Computed formation energy and maximum atomic spin moment of crystals that contain gallium

For 8 crystals that contain gallium, the table gives the formation energy and maximum atomic spin moment that VASP yields at the PBE level.

| crystal | structure | formation energy (eV/atom) | max. spin moment of an atom (μB) |
|---|---|---|---|
| GaFe2Sb | P2_1 | 0.078 | 1.75 |
| Mg3V2Ga | Fd-3m | 0.048 | 0.00 |
| CaGa9Fe | P6_3/mmc | −0.193 | 0.00 |
| Ga6Fe8Ni8Si7 | Fm-3m | −0.276 | 1.49 |
| Ga4Fe3Pd7 | R3 | −0.338 | 3.04 |
| Ti6Ga16Ni7 | Fm-3m | −0.418 | 0.00 |
| V3Ga2Co3N2 | P-4m2 | −0.427 | 0.32 |
| Sc3Ga2Co2P4 | P-3m1 | −0.822 | 0.00 |

Across the table, the maximum atomic spin moment gives no clear guide to the formation energy. Splitting the table, we find a mean maximum atomic spin moment of 1.57 μB for the 4 crystals that contain iron and of 0.08 μB for all others.